**Calculated values of minimum optical phonon frequency, mean nearest-neighbour distance and maximum zone-centre phonon frequency without LO shift for crystals of space group C2/m**

The minimum optical phonon frequency, mean nearest-neighbour distance and maximum zone-centre phonon frequency without LO shift of 15 crystals of space group C2/m are listed in the table below. All values were calculated with MACE-MPA-0 in MACE 0.3.16.

```
crystal     min. optical phonon at Γ (cm⁻¹)  mean nearest-neighbour distance (Å)  max. phonon at Γ, no LO shift (cm⁻¹)
La2AlRuO6                              87.0                                 2.03                                 614.6
NbCo4Mo                                40.2                                 2.53                                 213.3
NiRuSi4                                81.9                                 2.35                                 370.7
FeAu3                                  54.9                                 2.78                                 171.7
Sr2TaAlSe6                            −29.6                                 2.66                                 239.7
Ni2Rh3                                118.6                                 2.59                                 211.3
La4CoPdO8                            −159.5                                 2.15                                 699.5
ScInO3                                 46.3                                 2.08                                 616.6
Mg3CuO4                               134.8                                 2.10                                 511.4
CrW3Mo2N6                             112.3                                 2.13                                 620.9
Sr2HfSnO6                              74.2                                 2.17                                 734.1
Cs2CuAgO2                              32.7                                 2.28                                 572.0
Zr2TiTaO8                              40.9                                 2.03                                 720.3
CoPt                                   77.0                                 2.58                                 220.9
TaNbV2O8                              −65.8                                 2.00                                 754.8
```

Across the table, a higher maximum zone-centre phonon frequency without LO shift mostly coincides with a smaller mean nearest-neighbour distance. Counter to the trend, Sr2HfSnO6 shows a mean nearest-neighbour distance of 2.17 Å, which is larger than the 2.03 Å found for La2AlRuO6, even though Sr2HfSnO6 has the higher maximum zone-centre phonon frequency without LO shift (734.1 cm⁻¹ against 614.6 cm⁻¹). The highest maximum zone-centre phonon frequency without LO shift in the table is found for TaNbV2O8 (754.8 cm⁻¹), and the lowest maximum zone-centre phonon frequency without LO shift for FeAu3 (171.7 cm⁻¹). Where a negative frequency appears in the table, an imaginary mode is indicated, and the structure cannot be regarded as stable in this form.